What follows are the calculated maximum atomic spin moment and band gap of 10 crystals that contain manganese. The method was HSEsol, and the program was VASP. A separate method, PBEsol, was used to relax the structures first. The mean atomic mass is not a computed result. It follows directly from each formula.

```
crystal,max. spin moment of an atom (μB),band gap (eV),mean atomic mass (u)
MnCdTe2 (P-3m1),4.44,0.0,105.6
MnTe (rock salt),4.45,0.0,91.3
MnInBr3 (R3m),4.55,2.5,81.9
CsRbMnHgF6 (F-43m),3.05,1.7,58.8
MnInCl3 (R3m),4.56,3.6,55.2
MnS (rock salt),4.48,0.0,43.5
RbMnF3 (cubic perovskite),4.60,5.3,39.5
MnGa2O4 (spinel),4.50,3.0,36.9
SrMn7O12 (Im-3),3.86,0.0,33.2
VMnB2O6 (R-3),4.28,0.0,22.3
```

As a rule, the maximum atomic spin moment is larger where the band gap is larger. CsRbMnHgF6 and MnCdTe2 go against this tendency. CsRbMnHgF6 has the larger band gap, 1.7 eV against 0.0 eV. Yet its maximum atomic spin moment is smaller, 3.05 μB against 4.44 μB.